# A worked example: density of states near the Fermi level and lattice parameter a in crystals of space group P-3m1 that contain silver

Here we look at 6 crystals of space group P-3m1 that contain silver. For each one, the density of states near the Fermi level and lattice parameter a were computed with AM05, using SIESTA, and the results are collected in the table.

\begin{tabular}{lrr}
\hline
crystal & DOS within 0.2 eV of the Fermi level (states/eV per atom) & a (Å) \\
\hline
AgSn3 & 0.472 & 3.2905 \\
In3Ag & 0.440 & 3.2704 \\
Ga3Ag2 & 0.407 & 4.4285 \\
Al3Ag & 0.330 & 2.8464 \\
AgAu3 & 0.272 & 2.8685 \\
Cu4AgS4 & 0.249 & 3.7939 \\
\hline
\end{tabular}

The largest lattice parameter a belongs to Ga3Ag2 (4.4285 Å), the smallest to Al3Ag (2.8464 Å). Plotting density of states near the Fermi level against lattice parameter a for these crystals would give no clear trend.